Calculated minimum optical phonon frequency and mean nearest-neighbour distance of crystals of space group Cmm2

The table lists the minimum optical phonon frequency and mean nearest-neighbour distance of 18 crystals of space group Cmm2, calculated with MACE-MPA-0 in MACE.

```
crystal     min. optical phonon at Γ (cm⁻¹)  mean nearest-neighbour distance (Å)
Ta2ReW3                                  56                                 2.73
TaW2Mo3                                  66                                 2.73
Zr2V3W4Mo                                28                                 2.65
TaAu3Te2S2                               15                                 2.50
FeCo7                                   110                                 2.48
ZrCo5RuGe6                              -55                                 2.45
Mn3Fe5                                   47                                 2.41
Hf2NbIrO8                                65                                 2.04
ScHf2NbO8                                61                                 2.04
HfTiNb2O8                                74                                 2.03
Hf2TaIrO8                                65                                 2.03
Hf2VIrO8                                 93                                 2.00
ZrWGe2O8                                 88                                 1.95
Ti2NbVO8                                 43                                 1.93
ZrSiSn2O8                               110                                 1.92
TiSiSn2O8                               132                                 1.90
HfSi2GeO8                               113                                 1.83
Si2GeSnO8                               177                                 1.82
```

Crystals with a higher minimum optical phonon frequency mostly have a smaller mean nearest-neighbour distance. Against this tendency, FeCo7 has a higher minimum optical phonon frequency than Ti2NbVO8 (110 cm⁻¹ against 43 cm⁻¹) and yet a larger mean nearest-neighbour distance (2.48 Å against 1.93 Å). TaW2Mo3 is a further exception: its minimum optical phonon frequency is higher than that of Mn3Fe5 (66 cm⁻¹ against 47 cm⁻¹), yet its mean nearest-neighbour distance is larger (2.73 Å against 2.41 Å). The minimum optical phonon frequency hardly differs between TaW2Mo3 (66 cm⁻¹) and Hf2TaIrO8 (65 cm⁻¹), while the mean nearest-neighbour distance does (2.73 Å against 2.03 Å).

Negative entries in the table denote imaginary frequencies. Where one appears, the structure is not stable in this form. Calculations of this kind do not show whether all these crystals can be made. Some exist only on paper.